### Calculated density, Young's modulus and minimum optical phonon frequency across crystals of space group Imm2

For 20 crystals of space group Imm2, the density, Young's modulus and minimum optical phonon frequency listed here were calculated with GFN1-xTB, using tblite 0.8.0.

| crystal | density (g/cm³) | Young's modulus (GPa) | min. optical phonon at Γ (cm⁻¹) |
|---|---|---|---|
| B3PN2 | 3.250 | 539 | 352 |
| B5P3N2 | 3.116 | 428 | 235 |
| Si4SnC5 | 4.164 | 301 | 130 |
| Si8GeC | 2.624 | 131 | 82 |
| Si5Sn | 3.083 | 102 | 73 |
| AlGa2P3 | 3.248 | 97 | 90 |
| Ga5AsP4 | 3.994 | 95 | 64 |
| Al5AsP4 | 2.583 | 93 | 75 |
| Al2Ga2InP5 | 3.403 | 91 | 56 |
| Al5SbP4 | 2.879 | 88 | 40 |
| Si2Ge3Sn | 4.419 | 88 | 52 |
| Si4GeSn | 3.523 | 87 | 52 |
| AlGaInP3 | 3.640 | 87 | 67 |
| Al3In2P5 | 3.321 | 84 | 57 |
| Al2In3P5 | 3.789 | 78 | 50 |
| AlGa2As3 | 4.666 | 73 | 60 |
| Si3GeSn2 | 4.278 | 66 | 10 |
| Ga2InAs3 | 5.432 | 65 | 38 |
| AlIn4AsP4 | 4.454 | 62 | 26 |
| In5AsP4 | 4.777 | 62 | 36 |

In the series Al5AsP4 93 GPa, Ga5AsP4 95 GPa, In5AsP4 62 GPa, the Young's modulus follows no steady direction. A higher minimum optical phonon frequency is, for the most part, accompanied by a higher Young's modulus. An exception appears with AlGa2As3 and Al5SbP4. Although AlGa2As3 has the higher minimum optical phonon frequency (60 cm⁻¹ against 40 cm⁻¹), its Young's modulus of 73 GPa is lower than the 88 GPa of Al5SbP4.